**Table: density and volume per atom of crystals of space group I4/mmm that contain silicon**

Calculated density and volume per atom for 15 crystals of space group I4/mmm that contain silicon are tabulated here. Method: CHGNet 0.3.0, program: the chgnet package. Unlike the other columns, the mean atomic mass needs no calculation: the formula fixes it.

```
crystal,density (g/cm³),volume per atom (Å³),mean atomic mass (u)
LaRu2Si2,7.32,18.02,79.44
LaAu2Si2,9.85,19.85,117.80
LaMn2Si2,5.95,17.01,60.99
TaSi2,8.92,14.72,79.04
LaPd2Si2,7.32,18.51,81.58
CoNi2Si6,4.88,13.03,38.31
WSi2,9.75,13.63,80.00
VSi2,4.67,12.69,35.70
LaIr2Si2,10.77,17.87,115.90
LaPt2Si2,10.51,18.50,117.05
Ba2SiO4,5.94,14.64,52.39
NbSi2,5.52,14.95,49.69
ErNi2Si2,7.69,14.72,68.16
YIr2Si2,10.58,16.62,105.90
ScNi2Si2,5.23,13.88,43.70
```

The volume per atom is largest for LaAu2Si2 and smallest for VSi2, at 19.85 Å³ and 12.69 Å³. Where the volume per atom is larger, the mean atomic mass is higher in most cases. Not every pair follows this. For NbSi2 the volume per atom is 14.95 Å³, for WSi2 it is 13.63 Å³, yet the mean atomic mass of NbSi2, at 49.69 u, is lower than the 80.00 u of WSi2. Of the entries, 6 contain lanthanum. Their volume per atom averages 18.29 Å³, that of the others 14.32 Å³.